Computed effective hole mass and mean nearest-neighbour distance for crystals that contain oxygen

The table below gives the effective hole mass and mean nearest-neighbour distance of 16 crystals that contain oxygen, all calculated with PBEsol in SIESTA 5.4.2.

| crystal | hole mass (mₑ) | mean nearest-neighbour distance (Å) |
|---|---|---|
| ZrSnO3 (P4mm) | 0.49 | 2.1046 |
| Zr4HfO10 (R-3m) | 0.70 | 2.1918 |
| La2SeO2 (P-3m1) | 0.99 | 2.5361 |
| Sc2AlGaO6 (P-6m2) | 1.10 | 1.9413 |
| YNbO4 (P-4m2) | 1.34 | 2.0961 |
| Ca2ZrO4 (I4/mmm) | 1.37 | 2.0838 |
| La2ScAlO6 (C2/m) | 1.44 | 2.0246 |
| KHf2BiO6 (I-42m) | 1.49 | 2.1783 |
| HfTiO4 (Pnc2) | 1.64 | 1.9107 |
| SrLa2SnO6 (P2_1/c) | 1.67 | 2.1918 |
| ZrO2 (Pca2_1) | 1.89 | 2.0698 |
| HfTiO4 (I4_1md) | 2.08 | 1.9636 |
| SnSiO4 (P-3m1) | 2.09 | 1.7476 |
| Ag2WO4 (spinel) | 2.10 | 1.9811 |
| MgSiO3 (C2/m) | 2.60 | 1.7093 |
| Ga2In2SiO8 (C2/m) | 3.73 | 1.8620 |

There is a general tendency for the effective hole mass to be smaller where the mean nearest-neighbour distance is larger. There are exceptions, such as SrLa2SnO6 compared with Sc2AlGaO6. The mean nearest-neighbour distance is larger for SrLa2SnO6, at 2.1918 Å rather than 1.9413 Å, and yet the effective hole mass is larger, at 1.67 mₑ rather than 1.10 mₑ. La2SeO2 has the largest mean nearest-neighbour distance in the table, at 2.5361 Å, and MgSiO3 the smallest, at 1.7093 Å.